For 10 films that contain indium, we calculated the surface energy and mean nearest-neighbour distance with PET-MAD-S 1.6 as implemented in UPET.

```
crystal          crystal structure    film  surface energy (J/m²)  mean nearest-neighbour distance (Å)
AlGaInN3(010)                   Cm  14.7 Å                  1.766                               1.9191
ScIn3(111)              Cu3Au type   5.1 Å                  0.777                               3.0340
AlInP2(110)                  I-42d   4.0 Å                  0.705                               2.3487
ScInTe2(10-10)                R-3m  10.8 Å                  0.645                               2.8867
In4AsP3(010)                    Cm   4.2 Å                  0.526                               2.5030
GaInSb2(11-20)                 R3m   6.8 Å                  0.505                               2.6888
Al2In(10-10)             CdI2 type  13.3 Å                  0.422                               2.8087
In2CuAsSe2(100)              I-4m2   4.2 Å                  0.403                               2.4840
InBP2(11-20)                  P3m1   5.5 Å                  0.359                               2.0810
InCl(100)                     Cmcm   8.6 Å                  0.172                               2.8152
```

In this table, the surface energy and the mean nearest-neighbour distance show no clear relation. The highest surface energy in the table belongs to AlGaInN3(010), at 1.766 J/m², and the lowest surface energy to InCl(100), at 0.172 J/m². The mean surface energy is 0.964 J/m² among the 3 crystals that contain aluminium and 0.484 J/m² among the others.